Results for films with (100) faces, work function, surface energy and net spin moment per atom

This table covers 7 films with (100) faces. For each, the work function, surface energy and net spin moment per atom were computed with PBEsol. Quantum ESPRESSO 7.5 was used.

| crystal | crystal structure | film | work function (eV) | surface energy (J/m²) | net moment per atom (μB) |
|---|---|---|---|---|---|
| VPt3(100) | I4/mmm | 3.8 Å | 5.487 | 2.522 | 0.175 |
| NaNiO2(100) | C2/m | 10.1 Å | 5.144 | 0.959 | 0.250 |
| MnP(100) | Pnma | 5.1 Å | 4.945 | 2.830 | 1.067 |
| Fe3Ni2(100) | C2/m | 5.7 Å | 4.736 | 2.511 | 1.918 |
| Mn2FeSn(100) | Ama2 | 6.3 Å | 4.465 | 1.816 | 2.145 |
| NbVO4(100) | I-4m2 | 7.7 Å | 4.414 | 0.770 | 0.324 |
| Mn2CrSe3(100) | Immm | 7.4 Å | 4.221 | 0.808 | 2.184 |

Crystals with a larger net spin moment per atom mostly have a smaller work function. This is a tendency, not a strict rule. One exception is Fe3Ni2(100) compared with NbVO4(100): Fe3Ni2(100) has the larger net spin moment per atom of the two (1.918 μB against 0.324 μB), yet its work function is larger (4.736 eV against 4.414 eV). The crystals that contain manganese number 3. A mean work function of 4.544 eV is found for them, against 4.945 eV for the rest. At the top of the range in work function stands VPt3(100), with 5.487 eV. At the bottom stands Mn2CrSe3(100), with 4.221 eV.